Listed below are 9 crystals that contain germanium together with their band gaps, as calculated in VASP at the mBJ level. The crystal structures had been relaxed beforehand with a different method, PBEsol. The mean atomic mass is simply read off from the formula of each crystal, not obtained from the calculations. Bear in mind that such calculations say nothing about whether each of these crystals can be made. Some are known only on paper.

| crystal | structure | band gap (eV) | mean atomic mass (u) |
|---|---|---|---|
| Ti3GeO8 | Cm | 3.4 | 28.7 |
| Mg4SiGeSn2N8 | P1 | 3.1 | 34.2 |
| Mg2Ge2N3Cl3 | R3 | 3.0 | 34.2 |
| ZnCdGeO4 | Pmc2_1 | 2.9 | 44.9 |
| NaYGe2O6 | P4/mmm | 2.9 | 35.3 |
| Si5Ge2 | Cm | 1.2 | 40.8 |
| TiSiGeN4 | Cm | 0.9 | 29.2 |
| WGeO5 | Pmc2_1 | 0.4 | 48.1 |
| Co4Si3Ge | R3 | 0.0 | 49.1 |

As a general trend, a crystal with a higher mean atomic mass tends to have a smaller band gap. The trend does not hold for ZnCdGeO4 and TiSiGeN4. Although the mean atomic mass of ZnCdGeO4 is higher (44.9 u against 29.2 u), its band gap of 2.9 eV is larger than the 0.9 eV of TiSiGeN4. The band gap ranges from 0.0 eV for Co4Si3Ge up to 3.4 eV for Ti3GeO8.